Using MACE with MACE-MPA-0, the formation energy, density and volume per atom were calculated for 14 crystals of space group Cm, and the results are collected below.

```
crystal        formation energy (eV/atom)  density (g/cm³)  volume per atom (Å³)
LaY2Sc3O9                           −3.57              5.0                  13.2
NaLaZrHfO6                          −3.37              6.4                  13.7
Zn2Al3GaO8                          −2.41              4.7                  10.4
ZrSi4Ge2SnO16                       −2.39              5.2                   9.6
Ti4SN4O                             −1.58              2.8                  17.8
Mg2GeS2O2                           −1.56              3.3                  15.7
AlGa2PN2                            −0.51              4.4                  14.1
AlGaInSbN2                          −0.32              5.6                  17.7
Ga6In2SbAsP6                        −0.30              4.5                  23.7
Sn2Sb2Te3S2                         −0.20              5.3                  32.3
Al3GaIn2Sb6                         −0.14              4.8                  31.8
ZrTiCu2                             −0.08              6.9                  16.1
Si4Ge4Sn3Pb                          0.13              5.1                  26.3
Si11Ge2SnC2                          0.24              3.3                  18.6
```

As a rule, though not without exception, the crystals with a higher formation energy also show a larger volume per atom. The tendency does not hold for Si11Ge2SnC2 and Sn2Sb2Te3S2. Although Si11Ge2SnC2 has a higher formation energy (0.24 eV/atom, against −0.20 eV/atom for Sn2Sb2Te3S2), its volume per atom of 18.6 Å³ is smaller than the 32.3 Å³ of Sn2Sb2Te3S2. For the 4 crystals that contain antimony, the volume per atom averages 26.4 Å³. The remaining crystals average 15.6 Å³. The volume per atom ranges from 9.6 Å³ for ZrSi4Ge2SnO16 to 32.3 Å³ for Sn2Sb2Te3S2.